The table lists the Young's modulus and Debye temperature of 11 crystals that contain copper. We calculate all values with PBE in CP2K.

```
crystal           structure  Young's modulus (GPa)  elastic Debye temperature (K)
CuPtSb         half-Heusler                     21                         102.14
GaCuSi         half-Heusler                     25                         168.72
CsCuCl3    cubic perovskite                     48                         244.47
CuPd3Sn2               Immm                     71                         209.94
AlCuTe2                R-3m                     72                         245.28
Al2CuAg                P2/m                     79                         294.22
ScInCu2O4             P-3m1                    108                         383.59
NbCuO3                 R-3c                    131                         421.15
Al2CuRh                P2/m                    151                         409.02
Al2CoCu             Heusler                    167                         471.96
Al3CuPt                P3m1                    176                         412.25
```

- Crystals with a higher Debye temperature tend to have a higher Young's modulus as well.
- Compared with CuPd3Sn2, CsCuCl3 goes against the trend. It has a higher Debye temperature, 244.47 K instead of 209.94 K, and still its Young's modulus of 48 GPa is lower than the 71 GPa of CuPd3Sn2.
- Of all the crystals here, Al3CuPt shows the highest Young's modulus, at 176 GPa, while CuPtSb shows the lowest Young's modulus, at 21 GPa.